Crystals of space group I4mm: formation energy and minimum optical phonon frequency

This covers 7 crystals of space group I4mm. The formation energy and minimum optical phonon frequency in the table were all obtained from SevenNet-l3i5+D3(BJ) calculations in SevenNet.

```
crystal      formation energy (eV/atom)  min. optical phonon at Γ (cm⁻¹)
LaScZnO4                          -2.64                           -192.9
CaLaScO4                          -2.84                           -187.4
LaScCdO4                          -2.28                           -175.2
Sr3HfTiO7                         -3.26                           -152.2
Sr2Ca2BiSbO                       -1.67                             54.7
ZnSn3O4                           -1.27                             76.8
ZnSnO2                            -1.26                            129.7
```

Going up in minimum optical phonon frequency, the formation energy mostly goes up as well: a higher minimum optical phonon frequency tends to come with a higher formation energy. Sr3HfTiO7 doesn't fit that tendency. Its minimum optical phonon frequency is higher than that of LaScZnO4 (-152.2 cm⁻¹ against -192.9 cm⁻¹), yet its formation energy is lower (-3.26 eV/atom against -2.64 eV/atom). Taking the 3 crystals that contain zinc as one group, their mean formation energy is -1.72 eV/atom, while the other crystals average -2.51 eV/atom. At the top end for formation energy is ZnSnO2 with -1.26 eV/atom. At the bottom is Sr3HfTiO7 with -3.26 eV/atom.

Quick note on reading the table: a negative frequency there is really an imaginary one, and it means the structure is not stable in this form.